## Shear modulus and density for a set of crystals that contain antimony

Here we collect calculated shear modulus and density for 15 crystals that contain antimony. The calculations used PBE and were run in VASP. The mean atomic mass is included for reference. It is fixed by the formula, not computed.

| crystal | shear modulus (GPa) | mean atomic mass (u) | density (g/cm³) |
|---|---|---|---|
| BiSb (rock salt) | 26.72 | 165.4 | 8.39 |
| LuSbO4 (P2_12_12) | 60.80 | 60.1 | 7.74 |
| Sb7As (R3m) | 21.12 | 115.9 | 6.22 |
| LaSb (rock salt) | 29.24 | 130.3 | 6.17 |
| B6Sb3As2P (P31m) | 102.52 | 50.9 | 5.37 |
| GaIn3Sb4 (Cm) | 20.37 | 112.7 | 5.37 |
| GaSb (wurtzite) | 28.22 | 95.7 | 5.30 |
| B3SbAsP (P3m1) | 111.47 | 43.3 | 4.91 |
| Ga5SbAs2P2 (R3m) | 15.88 | 68.2 | 4.77 |
| Al2GaInSb4 (Cm) | 26.06 | 90.7 | 4.76 |
| Al3In3Sb2As3P (P31m) | 28.56 | 77.1 | 4.57 |
| Ga4SbP3 (P-43m) | 43.21 | 61.7 | 4.47 |
| Al3Ga3Sb3AsP2 (P31m) | 35.17 | 66.0 | 4.28 |
| K4AgAuSb2 (C2/m) | 8.48 | 88.1 | 4.18 |
| AlBSbP (R3m) | 58.11 | 47.6 | 3.99 |

The mean atomic mass and the shear modulus tend to move in opposite directions here: a higher mean atomic mass usually comes with a lower shear modulus. LaSb and Ga5SbAs2P2 go against this trend. LaSb has the higher mean atomic mass of the two (130.3 u against 68.2 u), yet its shear modulus (29.24 GPa) is higher than that of Ga5SbAs2P2 (15.88 GPa). The same kind of deviation appears when BiSb is compared with K4AgAuSb2. The mean atomic mass is higher for BiSb than for K4AgAuSb2, at 165.4 u and 88.1 u respectively, whereas the shear modulus is higher for BiSb than for K4AgAuSb2, at 26.72 GPa against 8.48 GPa. Of the crystals in the table, 3 contain boron. Their mean shear modulus is 90.70 GPa, while the others average 28.65 GPa.